Computed density and lattice parameter a, crystals with the fluorite structure

The following table holds calculated density and lattice parameter a for 10 crystals with the fluorite structure. We run all calculations with HSE06 in the unnamed plane-wave code.

```json
[
  {"crystal": "CoGe2", "density (g/cm³)": 7.8, "a (Å)": 5.57},
  {"crystal": "SrF2", "density (g/cm³)": 4.3, "a (Å)": 5.81},
  {"crystal": "RhSn2", "density (g/cm³)": 9.0, "a (Å)": 6.32},
  {"crystal": "CuSn2", "density (g/cm³)": 7.4, "a (Å)": 6.46},
  {"crystal": "CaF2", "density (g/cm³)": 3.2, "a (Å)": 5.47},
  {"crystal": "AmO2", "density (g/cm³)": 11.8, "a (Å)": 5.37},
  {"crystal": "CoSi2", "density (g/cm³)": 5.1, "a (Å)": 5.30},
  {"crystal": "SnO2", "density (g/cm³)": 7.8, "a (Å)": 5.05},
  {"crystal": "ZrO2", "density (g/cm³)": 6.3, "a (Å)": 5.07},
  {"crystal": "HfO2", "density (g/cm³)": 10.8, "a (Å)": 5.06}
]
```

- For density, the values run between 3.2 g/cm³ for CaF2 and 11.8 g/cm³ for AmO2.
- Sorting by density does not bring the lattice parameter a values into any clear order.
- For the 4 crystals that contain oxygen, the mean density is 9.2 g/cm³. For all others it is 6.1 g/cm³.